### Computed elastic constant C33, elastic constant C13, transverse speed of sound and mean nearest-neighbour distance for selected crystals of space group P-6m2

For this exercise, the elastic constant C33, elastic constant C13, transverse speed of sound and mean nearest-neighbour distance of 17 crystals of space group P-6m2 were calculated with MACE-MPA-0, using MACE, and collected in the table below.

| crystal | C33 (GPa) | C13 (GPa) | transverse speed of sound (km/s) | mean nearest-neighbour distance (Å) |
|---|---|---|---|---|
| Nb4MoC2N3 | 691 | 262.1 | 4.18 | 2.22 |
| Co4WMo3 | 380 | 160.4 | 2.14 | 2.60 |
| VPt4Ge | 264 | 147.9 | 1.38 | 2.58 |
| TaV2N3 | 483 | 147.8 | 3.23 | 2.11 |
| ZrCrN2 | 617 | 140.3 | 3.55 | 2.14 |
| Nb2AsP | 442 | 131.9 | 3.88 | 2.55 |
| MnFe7 | 408 | 109.2 | 3.20 | 2.41 |
| LuSc2AlO6 | 231 | 101.7 | 3.51 | 2.02 |
| MgIn2GeO6 | 165 | 100.4 | 2.90 | 1.99 |
| YSc2AlO6 | 204 | 87.2 | 3.46 | 2.03 |
| La2GaInNi8 | 226 | 83.3 | 2.39 | 2.54 |
| Co2Cu | 309 | 81.1 | 2.83 | 2.47 |
| In2CO | 146 | 68.1 | 2.14 | 2.27 |
| Pd4Bi3Sb | 120 | 64.9 | 1.50 | 2.83 |
| Au2SnBi | 89 | 56.6 | 1.01 | 2.88 |
| NdGaGe | 128 | 40.3 | 2.55 | 2.72 |
| Mn3Fe3GeSn | 169 | 34.6 | 2.42 | 2.54 |

The table showed a tendency for the elastic constant C33 to be higher in crystals whose elastic constant C13 was higher. One exception was Co4WMo3. Its elastic constant C13 of 160.4 GPa was higher than the 140.3 GPa of ZrCrN2, but its elastic constant C33 of 380 GPa was lower than the 617 GPa of ZrCrN2. At one end of the range stood Nb4MoC2N3, with an elastic constant C13 of 262.1 GPa, the highest elastic constant C13 in the table. At the other end stood Mn3Fe3GeSn, with 34.6 GPa.